## Crystals of space group R32: mean nearest-neighbour distance and density

The table lists the mean nearest-neighbour distance and density of 12 crystals of space group R32, calculated with LDA in SIESTA. We take the mean atomic mass from the chemical formula. No calculation is needed for it.

```
crystal,mean nearest-neighbour distance (Å),mean atomic mass (u),density (g/cm³)
SrSc2B2O7,1.591,25.93,2.719
BaSc2B2O7,1.607,30.07,2.943
ScAl5N6,1.911,21.99,3.618
Sc2PbB2O7,1.595,35.89,3.686
AlGaS3,2.369,38.58,3.693
ScAlO3,1.939,23.99,4.069
Al5InN6,1.903,27.81,4.431
AlInSe3,2.582,75.74,5.548
Zr3Te2S,2.773,93.49,7.331
In5Sn,3.266,115.47,7.600
VMo2N3,2.106,47.48,8.463
TaNb2C3,2.241,67.13,9.970
```

The smallest mean nearest-neighbour distance belongs to SrSc2B2O7 (1.591 Å), the largest mean nearest-neighbour distance to In5Sn (3.266 Å). When we move to crystals whose mean atomic mass is higher, the mean nearest-neighbour distance mostly becomes larger too. Compare Sc2PbB2O7 with ScAlO3: the mean atomic mass is 35.89 u for Sc2PbB2O7 and 23.99 u for ScAlO3, while the mean nearest-neighbour distance is 1.595 Å and 1.939 Å. So the crystal with the higher mean atomic mass here has the smaller mean nearest-neighbour distance. The comparison of SrSc2B2O7 with ScAl5N6 shows the same kind of departure. With 25.93 u against 21.99 u, SrSc2B2O7 has the higher mean atomic mass, but its mean nearest-neighbour distance of 1.591 Å is smaller than that of ScAl5N6, which is 1.911 Å. Volumes from LDA usually come out slightly smaller than measured ones, which makes the densities slightly too high. Calculations of this kind do not show whether all of these crystals can be made, and some of them exist only on paper.